Computed substitution energy and density of states near the Fermi level for point defects in crystals that contain silicon

Below are substitution energy and density of states near the Fermi level for 7 point defects in crystals that contain silicon. All numbers come from our own r2SCAN calculations in VASP 6.6.1.

```
crystal   crystal structure                      defect  substitution energy (eV)  DOS within 0.4 eV of the Fermi level (states/eV per atom)
WSiC2                   R3m   N-doped, cell of 28 atoms                     -1.71                                                       0.35
WSi2                 I4/mmm  Be-doped, cell of 27 atoms                      0.53                                                       0.21
Si3Ge2C                P3m1  Sn-doped, cell of 24 atoms                      1.25                                                       0.13
Si4GeSn3              P-43m  Bi-doped, cell of 32 atoms                      1.27                                                       0.12
Si9GeC4                  Cm  As-doped, cell of 28 atoms                      0.81                                                       0.13
TaSi4C5                P3m1   N-doped, cell of 40 atoms                     -1.63                                                       0.18
ZrHfSi2                Amm2  As-doped, cell of 24 atoms                      0.48                                                       0.35
```

The density of states near the Fermi level and the substitution energy tend to move in opposite directions: a higher density of states near the Fermi level usually comes with a lower substitution energy. Compare Be-doped WSi2 with N-doped TaSi4C5: the density of states near the Fermi level of Be-doped WSi2 is higher (0.21 states/eV per atom against 0.18 states/eV per atom), and still its substitution energy is higher, at 0.53 eV against -1.63 eV. For the 3 entries that contain germanium, the mean density of states near the Fermi level comes to 0.13 states/eV per atom. The other entries give 0.27 states/eV per atom. We treat the defects as neutral and take their energies for atoms exchanged with the pure elements.